# Crystals of space group P4 compared by formation energy, mean nearest-neighbour distance and band gap

This table gives calculated formation energy, mean nearest-neighbour distance and band gap of 7 crystals of space group P4. The calculations were done with PBEsol in the unnamed code.

\begin{tabular}{lrrr}
\hline
crystal & formation energy (eV/atom) & mean nearest-neighbour distance (Å) & band gap (eV) \\
\hline
W3MoO12 & -2.14 & 1.818 & 0.73 \\
WMo3O12 & -2.02 & 1.805 & 0.58 \\
WMo2TeO12 & -1.72 & 1.852 & 0.65 \\
CrWMoTeO12 & -1.57 & 1.811 & 0.20 \\
W3MoS12 & -0.36 & 2.185 & 0.93 \\
W3MoSe12 & -0.08 & 2.343 & 0.39 \\
CrWMoTeSe12 & -0.02 & 2.322 & 0.00 \\
\hline
\end{tabular}

Crystals with higher formation energies mostly have larger mean nearest-neighbour distances as well. The trend does not always hold. WMo3O12 has a higher formation energy than W3MoO12 (-2.02 eV/atom against -2.14 eV/atom), yet its mean nearest-neighbour distance is smaller: 1.805 Å compared with 1.818 Å. The series W3MoO12 1.818 Å, W3MoS12 2.185 Å, W3MoSe12 2.343 Å replaces one element by the one below it in its group, and the mean nearest-neighbour distance increases every time.